We calculated mean nearest-neighbour distance, density and formation energy for 11 crystals of four elements with PBEsol in VASP 6.6.1, and the results are collected in the table below.

```
crystal              mean nearest-neighbour distance (Å)  density (g/cm³)  formation energy (eV/atom)
InCuAgIr (Pmmm)                                     2.73             12.9                        0.05
Co2NiPt4Ir (P4/mmm)                                 2.61             17.7                        0.12
W2Mo2Si7Ge (Pm)                                     2.59              8.5                       −0.47
CdHg3Se2S2 (P3m1)                                   2.57              7.2                       −0.27
Al2Ga2Sb3P (P3m1)                                   2.54              4.6                       −0.15
TaZn2BAs4 (I-4)                                     2.23              6.3                        0.11
Sr2ZrSnO6 (P4mm)                                    2.20              5.8                       −2.85
BaCaHf2O6 (I-42m)                                   2.18              7.8                       −3.46
Y2AlInN4 (P3m1)                                     2.08              5.1                       −1.06
CaAlInO4 (R3m)                                      2.00              4.6                       −2.48
ZrGeSn2O8 (I-4)                                     1.93              6.7                       −2.14
```

The mean nearest-neighbour distance is largest for InCuAgIr, at 2.73 Å, and smallest for ZrGeSn2O8, at 1.93 Å. In most cases a higher formation energy goes along with a larger mean nearest-neighbour distance. TaZn2BAs4 goes against this: its formation energy is higher than that of W2Mo2Si7Ge (0.11 eV/atom against −0.47 eV/atom), yet its mean nearest-neighbour distance is smaller (2.23 Å against 2.59 Å).